Calculated values only: maximum zone-centre phonon frequency without LO shift and elastic constant C11 of 11 crystals that contain germanium, obtained with CP2K 2026.2 at the PBEsol level.

```
crystal	structure	max. phonon at Γ, no LO shift (cm⁻¹)	C11 (GPa)
CdGeBiN	P3m1	579	74.66
Si3Ge	P-4m2	484	168.65
SiGe	zinc blende	399	129.97
TaGe	zinc blende	239	99.56
GeSnPCl	R3m	233	83.46
Lu2AgGe2	P4/mbm	231	141.22
Sc2GeTe4	I-4m2	225	135.23
GeSn	zinc blende	218	72.66
HfZn2Ge	P4/mmm	209	191.46
GeSnS2	P4/mmm	177	109.88
GePbTeSe	P4/mmm	113	87.98
```

Within this set, the maximum zone-centre phonon frequency without LO shift cannot be read off from the elastic constant C11. Between GePbTeSe (113 cm⁻¹) and CdGeBiN (579 cm⁻¹) lies the whole spread of maximum zone-centre phonon frequency without LO shift in this table.